## Computed values of volume per atom, elastic constant C12 and transverse speed of sound for crystals of two elements

This table contains 15 crystals of two elements together with their volume per atom, elastic constant C12 and transverse speed of sound. None of the values were taken from elsewhere, since I calculated all of them with rev-vdW-DF2 in CP2K 2026.2.

```
crystal     structure  volume per atom (Å³)  C12 (GPa)  transverse speed of sound (km/s)
MoB2           P6/mmm                   8.8     127.75                             4.774
LaH2         fluorite                  15.0      56.85                             2.556
RuS2             Pa-3                  15.0      61.10                             4.561
Al2Cu    antifluorite                  16.1      63.25                             3.670
HfOs        CsCl type                  16.9     133.41                             2.635
ScCu        CsCl type                  16.9      73.16                             2.797
KF          rock salt                  19.0      12.48                             2.725
MgAl             R-3m                  20.0      28.66                             3.338
YAl2      cubic Laves                  20.3      33.88                             3.907
SiGe      zinc blende                  22.0      45.36                             3.837
RbF         rock salt                  22.8      10.98                             1.987
LaIn3      Cu3Au type                  27.3      35.07                             1.974
CsF         rock salt                  27.6      11.09                             1.610
SrTe        rock salt                  37.4       9.58                             2.138
Rb2Te    antifluorite                  51.6       8.55                             1.343
```

At the top of the range for elastic constant C12 is HfOs with 133.41 GPa, and at the bottom is Rb2Te with 8.55 GPa. There is a rough trend in the table. The crystals with a higher elastic constant C12 usually have a smaller volume per atom. I noticed at least one case that does not fit. With 133.41 GPa, the elastic constant C12 of HfOs is higher than the 56.85 GPa of LaH2, but the volume per atom of HfOs is larger, at 16.9 Å³ against 15.0 Å³. SiGe is another exception: its elastic constant C12 is higher than that of KF (45.36 GPa against 12.48 GPa), but its volume per atom is larger (22.0 Å³ against 19.0 Å³). The crystals KF 12.48 GPa, RbF 10.98 GPa, CsF 11.09 GPa differ only in one element, which moves down a group. Along this series the elastic constant C12 does not change in one direction only.